## Computed effective hole mass and band gap for crystals of space group R-3m that contain oxygen

The effective hole mass and band gap of 6 crystals of space group R-3m that contain oxygen were computed with PBEsol in VASP 6.6.1. The table collects the results.

```json
[
  {"crystal": "ScIn3Cd2O8", "hole mass (mₑ)": 1.30, "band gap (eV)": 1.40},
  {"crystal": "Zr3GeO8", "hole mass (mₑ)": 1.06, "band gap (eV)": 2.23},
  {"crystal": "Zr3Hf2O10", "hole mass (mₑ)": 0.70, "band gap (eV)": 3.40},
  {"crystal": "LuSiO", "hole mass (mₑ)": 0.54, "band gap (eV)": 0.62},
  {"crystal": "NaAg7O4", "hole mass (mₑ)": 0.54, "band gap (eV)": 0.69},
  {"crystal": "LiAg7O4", "hole mass (mₑ)": 0.44, "band gap (eV)": 0.48}
]
```

The band gap ranges from 0.48 eV for LiAg7O4 to 3.40 eV for Zr3Hf2O10. There is a tendency for the band gap to increase with the effective hole mass. An exception is ScIn3Cd2O8. Its effective hole mass is larger than that of Zr3Hf2O10 (1.30 mₑ against 0.70 mₑ), but its band gap is smaller: 1.40 eV against 3.40 eV. With PBEsol, calculated band gaps are usually smaller than measured values.